The table lists 13 crystals of the NiAs type together with their lattice parameter c and mean nearest-neighbour distance, calculated with PET-OMat-S in UPET.

| crystal | c (Å) | mean nearest-neighbour distance (Å) |
|---|---|---|
| MnSe | 5.964 | 2.676 |
| FeSb | 5.002 | 2.568 |
| InS | 7.096 | 2.871 |
| CoIr | 8.376 | 2.600 |
| MnSb | 5.481 | 2.743 |
| ScS | 6.383 | 2.633 |
| InAs | 6.984 | 2.892 |
| CdS | 6.476 | 2.767 |
| AlNi | 7.750 | 2.499 |
| VSe | 5.951 | 2.618 |
| PdBi | 5.803 | 2.877 |
| NiSb | 5.157 | 2.601 |
| RhTe | 5.727 | 2.741 |

Of all crystals listed, InAs has the largest mean nearest-neighbour distance (2.892 Å) and AlNi the smallest (2.499 Å). The lattice parameter c gives no reliable indication of the mean nearest-neighbour distance in this set.